## Crystals that contain arsenic compared by density and formation energy

Calculated values of density and formation energy for 7 crystals that contain arsenic are collected in the table. The calculations used WC in Quantum ESPRESSO.

```json
[
  {"crystal": "SrMg2AsP (P3m1)", "density (g/cm³)": 3.39, "formation energy (eV/atom)": -0.9853},
  {"crystal": "AgAsO3 (R3m)", "density (g/cm³)": 5.54, "formation energy (eV/atom)": -0.4131},
  {"crystal": "Ga2InSbAs2 (P3m1)", "density (g/cm³)": 5.49, "formation energy (eV/atom)": -0.1372},
  {"crystal": "CdSiAs2 (I-42d)", "density (g/cm³)": 5.05, "formation energy (eV/atom)": -0.0913},
  {"crystal": "GaBAsP (Pmm2)", "density (g/cm³)": 4.65, "formation energy (eV/atom)": -0.0785},
  {"crystal": "NaAs3 (R-3m)", "density (g/cm³)": 3.09, "formation energy (eV/atom)": 0.3749},
  {"crystal": "BAs (rock salt)", "density (g/cm³)": 5.89, "formation energy (eV/atom)": 0.8354}
]
```

Of the crystals in the table, BAs has the highest density, 5.89 g/cm³, and NaAs3 the lowest density, 3.09 g/cm³. The formation energy does not follow the density in any clear way across these crystals.